This table contains 10 crystals of space group R32. Their band gaps were computed in GPAW with LDA. Relaxation of the crystal structures was carried out earlier with PBE. The mean atomic mass is included for reference and follows from the formula rather than from the calculations.

| crystal | mean atomic mass (u) | band gap (eV) |
|---|---|---|
| LaSc2BO6 | 34 | 3.30 |
| LuYAl2O6 | 41 | 5.16 |
| BaAl2PbO6 | 49 | 0.00 |
| Al2GaInO6 | 33 | 2.64 |
| Ca2SiCO6 | 22 | 3.60 |
| Au5Bi | 199 | 0.00 |
| ZrAl2PbO6 | 45 | 2.16 |
| ZnSiO3 | 28 | 2.95 |
| CdSnO3 | 56 | 0.25 |
| Al3GaO6 | 25 | 4.49 |

Crystals with a larger band gap tend to have a lower mean atomic mass. This tendency is not followed by LuYAl2O6 and ZnSiO3. Although LuYAl2O6 has the larger band gap (5.16 eV, compared with 2.95 eV for ZnSiO3), its mean atomic mass of 41 u is higher than the 28 u of ZnSiO3.

With LDA, band gaps are usually obtained that are smaller than the measured values.